Overview of effective hole mass, elastic constant C33, elastic constant C13 and effective electron mass in crystals that contain nitrogen

For 10 crystals that contain nitrogen, we calculated the effective hole mass, elastic constant C33, elastic constant C13 and effective electron mass with r2SCAN in VASP, and the results are collected below.

```
crystal          hole mass (mₑ)  C33 (GPa)  C13 (GPa)  electron mass (mₑ)
GaIn2N3 (P3m1)            0.170      307.1         88                0.05
B3P2N (P3m1)              0.301      545.7         59                0.38
MgZrN2 (P3m1)             0.577      357.0         76                0.84
AlB2PN2 (P3m1)            0.364      552.7         73                0.40
ScAlGaN3 (P3m1)           0.700      541.2         92                0.51
InSiCN (P3m1)             0.540      439.7         79                0.23
Al2PN (P-4m2)             0.486      158.3        104                0.34
Hf2SeN2 (P-3m1)           0.408      287.4         95                0.42
AlIn5N6 (P31m)            0.245      258.5         94                0.08
YScAlN3 (P3m1)            0.432      450.4         93                0.31
```

In this set, Al2PN has the lowest elastic constant C33, at 158.3 GPa, and AlB2PN2 the highest elastic constant C33, at 552.7 GPa. A higher elastic constant C33 tends to go with a lower elastic constant C13, although not in every case.

Comparing ScAlGaN3 and MgZrN2 shows an exception. The elastic constant C33 is higher for ScAlGaN3 (541.2 GPa) than for MgZrN2 (357.0 GPa). The elastic constant C13, however, is higher for ScAlGaN3 (92 GPa) than for MgZrN2 (76 GPa). B3P2N and ScAlGaN3 have almost the same elastic constant C33 (545.7 GPa and 541.2 GPa), but their elastic constant C13 differs clearly: 59 GPa against 92 GPa.